The table below collects the transverse speed of sound, mean nearest-neighbour distance and bulk modulus of 9 crystals of space group P2/m, all of them calculated with EAM in LAMMPS.

<table>
<tr><th>crystal</th><th>transverse speed of sound (km/s)</th><th>mean nearest-neighbour distance (Å)</th><th>bulk modulus (GPa)</th></tr>
<tr><td>FeCo2Pd</td><td>2.38</td><td>2.5901</td><td>165.79</td></tr>
<tr><td>Fe2Ni8PdPt</td><td>2.47</td><td>2.4847</td><td>174.08</td></tr>
<tr><td>FeNiPt2</td><td>1.82</td><td>2.5973</td><td>208.50</td></tr>
<tr><td>FeCo2Pt</td><td>1.94</td><td>2.5506</td><td>182.79</td></tr>
<tr><td>ReW3</td><td>3.19</td><td>2.6826</td><td>442.92</td></tr>
<tr><td>TaWMo2</td><td>2.84</td><td>2.7348</td><td>260.89</td></tr>
<tr><td>TaW6Mo</td><td>2.80</td><td>2.7320</td><td>287.01</td></tr>
<tr><td>FeCo2Ni</td><td>2.60</td><td>2.5048</td><td>164.18</td></tr>
<tr><td>Ni2Cu3Au3</td><td>1.50</td><td>2.6125</td><td>115.21</td></tr>
</table>

Comparing the bulk modulus with the transverse speed of sound, one finds that the two mostly rise together, a higher bulk modulus going with a higher transverse speed of sound in most of the table. Compare FeNiPt2 and FeCo2Ni. Although the bulk modulus of FeNiPt2 is higher (208.50 GPa against 164.18 GPa), its transverse speed of sound (1.82 km/s) is lower than the 2.60 km/s of FeCo2Ni. A mean transverse speed of sound of 2.94 km/s is found for the 3 crystals that contain tungsten, and of 2.12 km/s for the rest. The transverse speed of sound decreases throughout the series FeCo2Ni 2.60 km/s, FeCo2Pd 2.38 km/s, FeCo2Pt 1.94 km/s, in which one element descends its group of the periodic table.